The following gap between filled and empty levels and maximum atomic spin moment of 7 point defects in crystals that contain sulfur were calculated with the unnamed code at the r2SCAN level. The geometries were relaxed with PBEsol prior to these calculations.

```
crystal  crystal structure                                                                 defect  gap between filled and empty levels (eV)  max. spin moment of an atom (μB)
In2SeS                   –                                      Sb-doped, sheet, cell of 32 atoms                                       0.5                               0.2
CsLaS2                R-3m   Cs vacancy, +2% biaxial strain in the (0001) plane, cell of 27 atoms                                       0.0                               0.1
In2CS                 P3m1                       S-on-In antisite (4-fold site), cell of 36 atoms                                       0.0                               0.1
In2SeS2                 Cc                                                                 25% Cl                                       0.0                               0.2
KLuS2                 C2/m  Bi-doped, −1.5% biaxial strain in the (10-10) plane, cell of 36 atoms                                       0.2                               0.3
Zr3HfS8                 P1                                       F interstitial, cell of 25 atoms                                       0.4                               0.2
Ga2CdS4                I-4                                              P-doped, cell of 35 atoms                                       1.2                               0.4
```

Crystals with a larger maximum atomic spin moment mostly have a larger gap between filled and empty levels as well, though not without exception. Bi-doped KLuS2 and Sb-doped In2SeS go against this tendency: Bi-doped KLuS2 has the larger maximum atomic spin moment (0.3 μB against 0.2 μB), yet its gap between filled and empty levels is smaller (0.2 eV against 0.5 eV).